Results for point defects in crystals that contain platinum: density of states near the Fermi level and outward shift of the neighbours

This table contains calculated values of density of states near the Fermi level and outward shift of the neighbours for 17 point defects in crystals that contain platinum. The calculations used PBE and were carried out in VASP 6.6.1.

```
crystal     crystal structure                                                                      defect  DOS within 0.4 eV of the Fermi level (states/eV per atom)  mean outward shift of neighbours (Å)
Ni2Pt               CdI2 type                                         Pt-on-Ni antisite, cell of 27 atoms                                                       1.43                                   0.0
Pt2Ru                    Immm                                                Ru vacancy, cell of 26 atoms                                                       1.34                                   0.0
Fe6NiPt                 Fm-3m                                                Pt vacancy, cell of 31 atoms                                                       1.17                                  −0.1
AlAuPt10P2               Pmmm                                                 P vacancy, cell of 27 atoms                                                       0.66                                  −0.1
NiPtTe2                 P-3m1                                         Te-on-Pt antisite, cell of 36 atoms                                                       0.62                                   0.1
PtIrW2                   Pmm2                            Pt-on-W antisite (site 2 of 2), cell of 32 atoms                                                       0.61                                   0.0
Ti4Al7Pt                 Pmmm                       Ti vacancy (next to 10 Al and 2 Ti), cell of 23 atoms                                                       0.61                                   0.0
CuPt                     R-3m                                         Pt-on-Cu antisite, cell of 32 atoms                                                       0.59                                   0.0
Al4CuPtIr2                 Pm                                         Cu-on-Pt antisite, cell of 32 atoms                                                       0.44                                   0.0
Al10CuPt4              I4/mmm                                  Pt vacancy (site 1 of 2), cell of 29 atoms                                                       0.38                                  −0.1
LiMg2Pt                  R-3m  Mg-on-Pt antisite, +2% biaxial strain in the (111) plane, cell of 32 atoms                                                       0.36                                   0.2
InPt5As                P4/mmm                                         As-on-In antisite, cell of 28 atoms                                                       0.36                                   0.0
Pt3Bi2S2                I2_13                                                 S vacancy, cell of 27 atoms                                                       0.31                                  −0.1
Zn2Pt            antifluorite                                                Zn vacancy, cell of 23 atoms                                                       0.30                                   0.0
Pt2Si3               P6_3/mmc                           Pt-on-Si antisite (4-fold site), cell of 30 atoms                                                       0.30                                   0.4
PtSi                     Pnma                                                Si vacancy, cell of 31 atoms                                                       0.25                                   0.0
PdPtSi2                P2_1/m                                  Si vacancy (site 1 of 2), cell of 31 atoms                                                       0.24                                   0.0
```

Density of states near the Fermi level ranges from 0.24 states/eV per atom for the Si vacancy in PdPtSi2 to 1.43 states/eV per atom for the Pt-on-Ni antisite in Ni2Pt. From these data, no systematic connection between density of states near the Fermi level and outward shift of the neighbours can be stated. Of the crystals in the table, 3 contain nickel. Their mean density of states near the Fermi level is 1.07 states/eV per atom, compared with 0.48 states/eV per atom for the others.